For 14 crystals that contain oxygen, I give the band gap, formation energy and mean nearest-neighbour distance below. These are calculated values, obtained with PBE as implemented in Quantum ESPRESSO 7.5.

| crystal | band gap (eV) | formation energy (eV/atom) | mean nearest-neighbour distance (Å) |
|---|---|---|---|
| Sr2ZrHfO6 (P4/mmm) | 3.526 | −3.295 | 2.246 |
| SrZrO3 (I4/mcm) | 3.669 | −3.254 | 2.208 |
| HfSiO4 (P-3m1) | 3.936 | −2.898 | 1.751 |
| YSc3In4O12 (R3) | 2.703 | −2.512 | 2.113 |
| Ba2LiReO6 (Fm-3m) | 1.968 | −2.352 | 2.126 |
| MgAlGaO4 (R3m) | 2.806 | −2.343 | 1.947 |
| LaYH2O2 (P4/nmm) | 2.462 | −2.230 | 2.333 |
| LiFePO4 (R-3) | 0.000 | −1.862 | 1.669 |
| MgCdC2O6 (R-3) | 3.511 | −1.720 | 1.483 |
| SrFe2PbO6 (P4/mmm) | 0.000 | −1.568 | 2.091 |
| ZnO (P4_2/mnm) | 0.783 | −1.394 | 1.966 |
| LiBiO2 (R-3m) | 1.197 | −1.296 | 2.389 |
| SrFeSiO2 (P4/mmm) | 0.000 | −0.664 | 2.270 |
| InAgIr4O8 (F-43m) | 0.000 | −0.514 | 2.103 |

- Of all entries, InAgIr4O8 shows the highest formation energy, −0.514 eV/atom. At the other end is Sr2ZrHfO6, with −3.295 eV/atom.
- Where the band gap is larger, the formation energy is usually lower.
- MgCdC2O6 and Ba2LiReO6 do not fit the tendency. With 3.511 eV against 1.968 eV, MgCdC2O6 has the larger band gap, while its formation energy of −1.720 eV/atom is higher than the −2.352 eV/atom of Ba2LiReO6.
- Likewise, LiBiO2 and LiFePO4 do not follow the pattern. The larger band gap belongs to LiBiO2 (1.197 eV vs. 0.000 eV for LiFePO4), while the formation energy of LiBiO2, −1.296 eV/atom, is higher than that of LiFePO4, −1.862 eV/atom.